### Calculated volume per atom and density for crystals of the CsCl type

The table below lists the volume per atom and density of 6 crystals of the CsCl type, calculated with PBEsol in GPAW.

```
crystal,volume per atom (Å³),density (g/cm³)
NaAu,20.167,9.056
InF,17.387,6.390
TaAg,17.253,13.899
InCu,16.739,8.847
LiNb,14.903,5.562
VW,14.231,13.697
```

The volume per atom and the density show no clear relation in this table. Density follows from two quantities: the mean atomic mass in u and the volume per atom in Å³. Their ratio, times 1.6605, is the density in g/cm³.